### Calculated mean nearest-neighbour distance, Young's modulus, transverse speed of sound and elastic constant C44 for a set of crystals with the rock-salt structure

This table gives calculated values of the mean nearest-neighbour distance, Young's modulus, transverse speed of sound and elastic constant C44 for 17 crystals with the rock-salt structure. The calculations used PET-OMAD-S and were carried out in UPET 0.3.1.

| crystal | mean nearest-neighbour distance (Å) | Young's modulus (GPa) | transverse speed of sound (km/s) | C44 (GPa) |
|---|---|---|---|---|
| AgCl | 2.7230 | 23 | 1.163 | 4.7 |
| PbS | 2.9525 | 65 | 1.808 | 12.3 |
| RbH | 2.9666 | 23 | 1.815 | 7.6 |
| SnS | 2.8696 | 66 | 2.178 | 11.4 |
| LiBr | 2.7054 | 47 | 2.287 | 19.7 |
| SrSe | 3.0986 | 66 | 2.398 | 19.0 |
| CdO | 2.3488 | 131 | 2.439 | 48.1 |
| ScSb | 2.9013 | 93 | 2.533 | 21.6 |
| SiGe | 2.5848 | 102 | 2.838 | 21.8 |
| TiAs | 2.5609 | 165 | 3.268 | 41.7 |
| HfN | 2.2485 | 398 | 3.369 | 121.1 |
| ScS | 2.5725 | 148 | 3.941 | 33.9 |
| ZrN | 2.2752 | 339 | 4.251 | 95.8 |
| YN | 2.4275 | 289 | 4.505 | 116.4 |
| GeC | 2.1695 | 336 | 4.544 | 175.6 |
| GaN | 2.1112 | 385 | 4.574 | 223.3 |
| VN | 2.0354 | 397 | 4.898 | 116.6 |

In general, the elastic constant C44 tends to be lower where the mean nearest-neighbour distance is larger. One deviation concerns SrSe and AgCl. The mean nearest-neighbour distance is larger for SrSe, at 3.0986 Å against 2.7230 Å, but the elastic constant C44 of SrSe, 19.0 GPa, is higher than that of AgCl, 4.7 GPa. The largest mean nearest-neighbour distance in the table belongs to SrSe, with 3.0986 Å. The smallest mean nearest-neighbour distance is that of VN, with 2.0354 Å.